Table of density of states near the Fermi level, distance to the site's neighbours and change in volume per atom for silicon-doped crystals

For 8 silicon-doped crystals, we calculated the density of states near the Fermi level, distance to the site's neighbours and change in volume per atom with PBEsol, running VASP 6.6.1. Here is what came out.

```
crystal    crystal structure                                                               defect  DOS within 0.4 eV of the Fermi level (states/eV per atom)  mean distance to neighbours (Å)  change in volume (%)
Al3CoCuIr               P4mm                                           Si-doped, cell of 24 atoms                                                       0.32                             2.51                -0.601
MgAl2               I4_1/amd  Si-doped, +1.5% biaxial strain in the (001) plane, cell of 24 atoms                                                       0.40                             2.66                -0.480
In3AsP2               I4/mmm                                           Si-doped, cell of 30 atoms                                                       0.44                             2.50                -1.254
YCuAs2                P4/nmm                                           Si-doped, cell of 32 atoms                                                       0.21                             2.84                -0.175
IrO2                P4_2/mnm                                           Si-doped, cell of 24 atoms                                                       0.42                             1.83                -2.954
Ag                       hcp                                           Si-doped, cell of 36 atoms                                                       0.27                             2.84                -0.727
Ti4AlGaC2              P-6m2                                           Si-doped, cell of 32 atoms                                                       0.43                             2.30                 3.363
TiMoCN                  P3m1                                           Si-doped, cell of 32 atoms                                                       0.49                             2.37                 3.396
```

The distance to the site's neighbours barely separates Si-doped Al3CoCuIr from Si-doped In3AsP2, at 2.51 Å and 2.50 Å, while the density of states near the Fermi level does, at 0.32 states/eV per atom and 0.44 states/eV per atom. On the whole, the density of states near the Fermi level goes down as the distance to the site's neighbours goes up, although some crystals may not fit the trend. A case that breaks the pattern is Si-doped In3AsP2 next to Si-doped IrO2. Its distance to the site's neighbours is larger, 2.50 Å compared with 1.83 Å, and still its density of states near the Fermi level is higher, 0.44 states/eV per atom compared with 0.42 states/eV per atom.